**Crystals of three elements compared by formation energy and volume per atom**

The rows hold 14 crystals of three elements. Their formation energy and volume per atom are calculated values, obtained with PBE in CP2K 2026.2. Mean atomic masses follow from the formulas. They are not results of the calculations.

<table>
<tr><th>crystal</th><th>formation energy (eV/atom)</th><th>mean atomic mass (u)</th><th>volume per atom (Å³)</th></tr>
<tr><td>Si2Ge5C (P-42m)</td><td>0.3312</td><td>54</td><td>19.836</td></tr>
<tr><td>CuAgAu (I4mm)</td><td>-0.0046</td><td>123</td><td>15.935</td></tr>
<tr><td>NbAsI (Cm)</td><td>-0.2392</td><td>98</td><td>26.698</td></tr>
<tr><td>NiMoSi2 (Pmn2_1)</td><td>-0.2742</td><td>53</td><td>12.840</td></tr>
<tr><td>ZrTaSi2 (R-3m)</td><td>-0.4118</td><td>82</td><td>18.268</td></tr>
<tr><td>TiGeSe4 (Cmmm)</td><td>-0.4493</td><td>73</td><td>24.051</td></tr>
<tr><td>TiAl2Ru3 (P4/mmm)</td><td>-0.7011</td><td>68</td><td>13.920</td></tr>
<tr><td>ZrCrN2 (P-6m2)</td><td>-0.7646</td><td>43</td><td>10.364</td></tr>
<tr><td>MgCd5O6 (C2)</td><td>-1.1881</td><td>57</td><td>16.303</td></tr>
<tr><td>Y5GaN6 (Cm)</td><td>-1.3921</td><td>50</td><td>16.581</td></tr>
<tr><td>Sc3Al2N5 (I4/mmm)</td><td>-1.6288</td><td>26</td><td>10.426</td></tr>
<tr><td>BaBiO3 (Fm-3m)</td><td>-1.7497</td><td>79</td><td>17.661</td></tr>
<tr><td>ZrTi3N4 (C2/m)</td><td>-1.7771</td><td>36</td><td>10.265</td></tr>
<tr><td>LaLuO3 (P3m1)</td><td>-3.3556</td><td>72</td><td>14.991</td></tr>
</table>

The volume per atom of NbAsI is the largest here, at 26.698 Å³. That of ZrTi3N4 is the smallest, at 10.265 Å³. Where the mean atomic mass is higher, the volume per atom is mostly larger too. One exception is CuAgAu. Its mean atomic mass is higher than that of Si2Ge5C, 123 u against 54 u. Yet its volume per atom is smaller, 15.935 Å³ against 19.836 Å³. TiAl2Ru3 and Y5GaN6 likewise go against the tendency. With 68 u, TiAl2Ru3 has the higher mean atomic mass of the two. Y5GaN6 has 50 u. Yet the volume per atom of TiAl2Ru3, 13.920 Å³, is smaller than that of Y5GaN6, 16.581 Å³. Averaged over the 4 crystals that contain nitrogen, the volume per atom is 11.909 Å³. Over all other crystals it is 18.050 Å³.